### Table of ionisation energy and electron affinity for films that contain palladium

I have now computed ionisation energy and electron affinity for 15 films that contain palladium with PBE, running GPAW 26.7.0, and the results are collected in the following table.

```
crystal         crystal structure    film  ionisation energy (eV)  electron affinity (eV)
BePdF6(11-20)                 R-3   7.2 Å                    9.25                    9.22
PdPtF8(100)                    C2   6.7 Å                    8.59                    8.50
K2PdCl6(111)                Fm-3m   5.7 Å                    6.87                    5.39
Cs2PdI6(100)               I4/mmm   9.2 Å                    5.83                    4.92
Li2PdH4(101)               I4/mmm   3.7 Å                    5.59                    3.07
PdSeS(100)                 Pca2_1   5.8 Å                    5.39                    4.66
CdPdO2(110)                  Pmna   5.3 Å                    5.12                    4.42
PdAs2(001)                   Pa-3   6.1 Å                    4.85                    4.79
PdSbS(001)                  P2_13  12.5 Å                    4.81                    4.76
TiPdSi2(010)               Pmc2_1   4.8 Å                    4.68                    4.45
PdSbTe(001)                 P2_13   6.6 Å                    4.66                    4.61
PdTeSe(11-20)                P3m1   4.0 Å                    4.49                    4.06
PdRuGe2(100)                 P2_1   9.8 Å                    4.42                    4.35
K2PdC2(11-20)               P-3m1  10.4 Å                    2.63                    1.47
Cs2PdC2(11-20)              P-3m1  11.5 Å                    2.19                    1.17
```

- Broadly, a crystal with a larger electron affinity also has a higher ionisation energy in these results.
- The trend does not hold for PdSbTe(001) and Li2PdH4(101). Although the electron affinity of PdSbTe(001) is larger (4.61 eV compared with 3.07 eV), its ionisation energy of 4.66 eV is lower than the 5.59 eV of Li2PdH4(101).
- Of the crystals in the table, BePdF6(11-20) has the highest ionisation energy (9.25 eV) and Cs2PdC2(11-20) the lowest ionisation energy (2.19 eV).